Computed band gap and effective electron mass across crystals of three elements

We report the band gap and effective electron mass of 6 crystals of three elements, calculated at the rVV10 level with VASP. The structures used here come from relaxations with PBEsol.

```
crystal	band gap (eV)	electron mass (mₑ)
Al2SbAs (P-4m2)	0.7	0.1
NaBiS2 (I4_1/amd)	0.8	0.1
BaPbS2 (R-3m)	1.7	0.3
ScGa2N3 (Imm2)	2.4	0.3
B2PN (I-42d)	2.5	0.4
Zr3HfO8 (I-42m)	4.2	0.8
```

We find the smallest band gap for Al2SbAs, 0.7 eV, and the largest for Zr3HfO8, 4.2 eV. The data show a tendency for band gap to be larger where effective electron mass is larger.